# Calculated band gap and mean nearest-neighbour distance for crystals of space group P-3m1

Listed here are the band gap and mean nearest-neighbour distance of 8 crystals of space group P-3m1. All values were obtained from r2SCAN+rVV10 calculations run in the unnamed code.

```
crystal,band gap (eV),mean nearest-neighbour distance (Å)
Ba2Bi2Te5,0.00,3.2440
ZrSnTe4,0.00,2.9253
Ga2Ge2Te5,0.00,2.8119
ZrSnSe4,0.63,2.7019
BaEuSi4,0.00,2.6543
ZrSnS4,1.23,2.5687
HfSn3S8,1.00,2.5634
Sc2CCl2,1.09,2.4306
```

A steady decrease in band gap is seen when one element is replaced by the next one down its group: ZrSnS4 1.23 eV, ZrSnSe4 0.63 eV, ZrSnTe4 0.00 eV. Band gap and mean nearest-neighbour distance run roughly against each other: the crystals with a larger band gap mostly have a smaller mean nearest-neighbour distance. An exception is found for ZrSnSe4 and BaEuSi4: ZrSnSe4 has the larger band gap of the two (0.63 eV against 0.00 eV), yet its mean nearest-neighbour distance is larger (2.7019 Å against 2.6543 Å).